### Calculated minimum direct gap and electron affinity of films with (0001) faces

The table lists the minimum direct gap and electron affinity of 7 films with (0001) faces, calculated with LDA in GPAW 26.7.0. Structural relaxation preceded these calculations and used PBEsol.

| crystal | crystal structure | film | minimum direct gap (eV) | electron affinity (eV) |
|---|---|---|---|---|
| GeO2(0001) | P3_121 | 5.7 Å | 2.1 | 6.375 |
| Ge3N4(0001) | P6_3/m | 7.7 Å | 0.8 | 5.424 |
| SiO2(0001) | P3_221 | 9.1 Å | 3.8 | 4.588 |
| Ga2O3(0001) | R-3c | 6.7 Å | 3.2 | 4.404 |
| SiGe(0001) | R-3m | 19.2 Å, H-capped | 0.9 | 3.923 |
| Al5GaO9(0001) | – | 13 Å, Ga at the surface | 4.0 | 2.625 |
| Al2O3(0001) | R-3c | 10.8 Å | 4.9 | 2.065 |

Crystals with a larger electron affinity tend to have a smaller minimum direct gap. One departure from this trend concerns SiO2(0001) and SiGe(0001). Although the electron affinity of SiO2(0001) is larger (4.588 eV versus 3.923 eV), its minimum direct gap is larger (3.8 eV versus 0.9 eV).